Table of defect formation energy and gap between filled and empty levels: point defects in crystals that contain selenium

Below are defect formation energy and gap between filled and empty levels of 17 point defects in crystals that contain selenium, all computed with PBEsol in VASP.

\begin{tabular}{lrrrr}
\hline
crystal & crystal structure & defect & defect formation energy (eV) & gap between filled and empty levels (eV) \\
\hline
ZnCd3SeS3 & Ima2 & S-on-Se antisite, cell of 32 atoms & -0.21 & 0.956 \\
Cd3Hg3Te3Se2S & Cm & Te-on-Se antisite, cell of 36 atoms & 0.16 & 0.000 \\
SnPb4Se5 & R-3m & Sn-on-Pb antisite (site 1 of 2), cell of 30 atoms & 0.19 & 0.077 \\
ZnCu2SiSe4 & I-4 & Zn-on-Cu antisite (site 2 of 2), cell of 32 atoms & 0.58 & 0.000 \\
HgCdSe2 & P-4m2 & Hg-on-Cd antisite, cell of 32 atoms & 0.71 & 0.000 \\
AlHSe2 & Pnma & H vacancy, cell of 31 atoms & 0.91 & 0.000 \\
NaInSe2 & R-3m & Cu interstitial, cell of 29 atoms & 1.05 & 0.000 \\
Hg2TeSe & R3m & Se vacancy, cell of 27 atoms & 1.34 & 0.000 \\
Sb2TeSe2 & – & Se vacancy, sheet, cell of 34 atoms & 1.36 & 0.413 \\
CdCu2SnSe4 & I-42m & Se vacancy, cell of 31 atoms & 1.65 & 0.000 \\
ZnSe & wurtzite & Zn vacancy, cell of 35 atoms & 1.79 & 0.000 \\
In2Cu2SeS3 & C2 & S vacancy (site 1 of 2), cell of 31 atoms & 1.99 & 0.368 \\
RbLiSe & P4/nmm & H interstitial, cell of 25 atoms & 2.01 & 0.043 \\
GaInAg2Se4 & I-4 & Se vacancy, cell of 31 atoms & 2.11 & 0.643 \\
Ge3TeSeS & P3m1 & S vacancy, cell of 23 atoms & 2.32 & 0.000 \\
Na6AsPSe8 & P-4 & Na vacancy (site 3 of 4), cell of 31 atoms & 2.53 & 0.000 \\
W4SeS7 & – & S vacancy (site 2 of 3), sheet, cell of 35 atoms & 3.05 & 1.367 \\
\hline
\end{tabular}

Sorting by gap between filled and empty levels leaves the defect formation energy without a clear pattern. The 4 entries that contain cadmium average 0.58 eV in defect formation energy, against 1.63 eV for all other entries. Of all entries, the S vacancy in W4SeS7 has the highest defect formation energy (3.05 eV) and the S-on-Se antisite in ZnCd3SeS3 the lowest (-0.21 eV).

All defects are neutral, with energies referring to atoms exchanged with the pure elements.